Calculated maximum zone-centre phonon frequency without LO shift, Young's modulus and density for crystals of space group Amm2 that contain selenium

The rows hold 9 crystals of space group Amm2 that contain selenium. Their maximum zone-centre phonon frequency without LO shift, Young's modulus and density are calculated values, obtained with SevenNet-0 in SevenNet. The mean atomic mass was not computed. It is read off the chemical formula.

<table>
<tr><th>crystal</th><th>max. phonon at Γ, no LO shift (cm⁻¹)</th><th>mean atomic mass (u)</th><th>Young's modulus (GPa)</th><th>density (g/cm³)</th></tr>
<tr><td>Mg2SeSO8</td><td>1129.2</td><td>24</td><td>95</td><td>3.278</td></tr>
<tr><td>Zr3TiSe8</td><td>265.1</td><td>79</td><td>22</td><td>4.328</td></tr>
<tr><td>Cd2SeSO8</td><td>1093.9</td><td>39</td><td>54</td><td>4.409</td></tr>
<tr><td>MgCd3Se2S2</td><td>287.1</td><td>73</td><td>37</td><td>4.443</td></tr>
<tr><td>MgHg3Se2S2</td><td>278.5</td><td>106</td><td>34</td><td>6.293</td></tr>
<tr><td>ZrHf3Se8</td><td>188.9</td><td>105</td><td>48</td><td>7.388</td></tr>
<tr><td>Ag2Au2SeS</td><td>256.0</td><td>120</td><td>25</td><td>8.629</td></tr>
<tr><td>Ag2Au2TeSe</td><td>175.4</td><td>136</td><td>17</td><td>8.982</td></tr>
<tr><td>Ag2Au2SeO</td><td>486.9</td><td>117</td><td>27</td><td>9.048</td></tr>
</table>

Mg2SeSO8 has the highest Young's modulus in the table, 95 GPa. Ag2Au2TeSe has the lowest Young's modulus, 17 GPa. Young's modulus and mean atomic mass run in opposite directions, as a rule. A higher Young's modulus mostly comes with a lower mean atomic mass.

One exception is MgHg3Se2S2. Its Young's modulus is higher than that of Zr3TiSe8, 34 GPa against 22 GPa. Yet its mean atomic mass is higher, 106 u against 79 u. The mean Young's modulus is 59 GPa for the 3 crystals that contain oxygen, and 30 GPa for the rest.